## Table of defect formation energy, maximum atomic spin moment and outward shift of the neighbours for point defects in crystals that contain iron

Listed below are the defect formation energy, maximum atomic spin moment and outward shift of the neighbours of 10 point defects in crystals that contain iron. All values were calculated with PBE in VASP.

```
crystal    crystal structure                                      defect  defect formation energy (eV)  max. spin moment of an atom (μB)  mean outward shift of neighbours (Å)
BaFe2S4                 I4/m                Ba vacancy, cell of 27 atoms                          5.48                             2.287                                 0.002
Fe3Co2Ni                Cmmm         Fe-on-Co antisite, cell of 24 atoms                          0.04                             2.744                                 0.002
FeNiN                 P4/mmm         Fe-on-Ni antisite, cell of 24 atoms                          0.09                             2.189                                 0.005
CdFeO2                  R-3m                 O vacancy, cell of 27 atoms                          2.51                             3.719                                -0.273
ZrFe2            cubic Laves         Fe-on-Zr antisite, cell of 24 atoms                          0.11                             2.822                                -0.038
MnAlFe2              Heusler         Mn-on-Al antisite, cell of 32 atoms                          1.51                             2.539                                -0.046
FeSi                   P2_13         Si-on-Fe antisite, cell of 32 atoms                          0.66                             0.451                                 0.022
ZrNbFe4                F-43m         Zr-on-Fe antisite, cell of 24 atoms                          1.42                             1.611                                 0.088
LiTiFeO4                Imm2         Ti-on-Fe antisite, cell of 28 atoms                         -4.97                             3.692                                -0.048
Mg6CdFeO8             P4/mmm  O vacancy (next to 6 Mg), cell of 31 atoms                          6.45                             3.528                                 0.035
```

The O vacancy in CdFeO2 has the largest maximum atomic spin moment in the table (3.719 μB), and the Si-on-Fe antisite in FeSi has the smallest maximum atomic spin moment (0.451 μB). In general, the outward shift of the neighbours is smaller for crystals whose maximum atomic spin moment is larger. Compared with the Ba vacancy in BaFe2S4, the O vacancy in Mg6CdFeO8 has the larger maximum atomic spin moment (3.528 μB against 2.287 μB), yet its outward shift of the neighbours is larger, at 0.035 Å against 0.002 Å. Nearly equal maximum atomic spin moment does not imply similar outward shift of the neighbours: the O vacancy in CdFeO2 and the Ti-on-Fe antisite in LiTiFeO4 have 3.719 μB and 3.692 μB, but -0.273 Å and -0.048 Å. Crystals that contain oxygen (3 in the table) average 3.646 μB in maximum atomic spin moment, the others 2.092 μB.